Calculated heat capacity at 300 K, transverse speed of sound, Grüneisen parameter and linear thermal expansion coefficient at 300 K of crystals of space group P-4m2

The following table gathers calculated values of the heat capacity at 300 K, transverse speed of sound, Grüneisen parameter and linear thermal expansion coefficient at 300 K for 8 crystals of space group P-4m2. All of them come from LDA calculations carried out in Quantum ESPRESSO 7.5.

| crystal | isobaric heat capacity at 300 K (J/(K·mol of atoms)) | transverse speed of sound (km/s) | Grüneisen parameter at 300 K | linear thermal expansion at 300 K (×10⁻⁶/K) |
|---|---|---|---|---|
| Be2TeS | 19.5 | 3.6 | 0.891 | 7 |
| AlInAs2 | 23.0 | 2.6 | 0.574 | 4 |
| Be2TeSe | 20.1 | 3.2 | 0.880 | 7 |
| AlBP2 | 18.4 | 5.4 | 0.602 | 3 |
| Al2AsP | 21.3 | 3.8 | 0.500 | 3 |
| In2AsP | 23.2 | 2.4 | 0.591 | 4 |
| Li2Al2SiGe | 21.6 | 4.5 | 1.148 | 12 |
| GaInAs2 | 23.6 | 2.4 | 0.692 | 6 |

Crystals with a higher heat capacity at 300 K mostly show a lower transverse speed of sound, even if a few do not follow this pattern. One exception is Li2Al2SiGe: its heat capacity at 300 K of 21.6 J/(K·mol of atoms) is higher than that of Be2TeS (19.5 J/(K·mol of atoms)), but its transverse speed of sound, 4.5 km/s, is higher than the 3.6 km/s of Be2TeS.